## Calculated mean nearest-neighbour distance and density of crystals that contain tellurium

For 11 crystals that contain tellurium, the mean nearest-neighbour distance and density were calculated with PET-OMat-S using UPET, and the results are given in the following table. No calculation was needed for the mean atomic mass, which was derived from the formula of each crystal.

<table>
<tr><th>crystal</th><th>mean nearest-neighbour distance (Å)</th><th>density (g/cm³)</th><th>mean atomic mass (u)</th></tr>
<tr><td>Mg2Zn2TeSe3 (R3m)</td><td>2.559</td><td>4.19</td><td>67.99</td></tr>
<tr><td>SrCaTe2 (P4/mmm)</td><td>3.286</td><td>4.48</td><td>95.72</td></tr>
<tr><td>Sn4TeS3 (Pm-3m)</td><td>3.007</td><td>5.33</td><td>87.33</td></tr>
<tr><td>InCuTeS (I2_12_12_1)</td><td>2.466</td><td>5.36</td><td>84.51</td></tr>
<tr><td>ZnInAgTe3 (Cm)</td><td>2.718</td><td>5.59</td><td>111.81</td></tr>
<tr><td>GaAuTeS (Pm)</td><td>2.489</td><td>6.21</td><td>106.59</td></tr>
<tr><td>GaSbTe2Se (Imm2)</td><td>2.954</td><td>6.21</td><td>105.13</td></tr>
<tr><td>In2CuAuTe4 (I-4)</td><td>2.692</td><td>6.33</td><td>125.07</td></tr>
<tr><td>Zn4Hg5Te6S3 (P1)</td><td>2.592</td><td>6.51</td><td>118.12</td></tr>
<tr><td>MgHgTeSe (P4/mmm)</td><td>2.934</td><td>6.96</td><td>107.87</td></tr>
<tr><td>HgPb4Te4Se (R3m)</td><td>3.110</td><td>8.04</td><td>161.88</td></tr>
</table>

- No crystal in the table exceeded HgPb4Te4Se in density (8.04 g/cm³), and none fell below Mg2Zn2TeSe3 (4.19 g/cm³).
- The table showed a tendency for the mean atomic mass to be higher in crystals where the density was higher.
- This tendency did not hold for InCuTeS and SrCaTe2. Although InCuTeS had the higher density (5.36 g/cm³ against 4.48 g/cm³), its mean atomic mass of 84.51 u was lower than the 95.72 u of SrCaTe2.
- Despite its heavier atoms, SrCaTe2 had a lower density than InCuTeS. This followed entirely from the space they occupied: the volume per atom was 35.511 Å³ for SrCaTe2 and 26.173 Å³ for InCuTeS.
- A further exception was MgHgTeSe: its density of 6.96 g/cm³ was higher than that of In2CuAuTe4 (6.33 g/cm³), yet its mean atomic mass (107.87 u) was lower than the 125.07 u found for In2CuAuTe4.
- Since density is the mean atomic mass divided by the volume per atom, the larger volume per atom of In2CuAuTe4 (32.786 Å³, compared with 25.744 Å³ for MgHgTeSe) accounted for its lower density, although its atoms were heavier.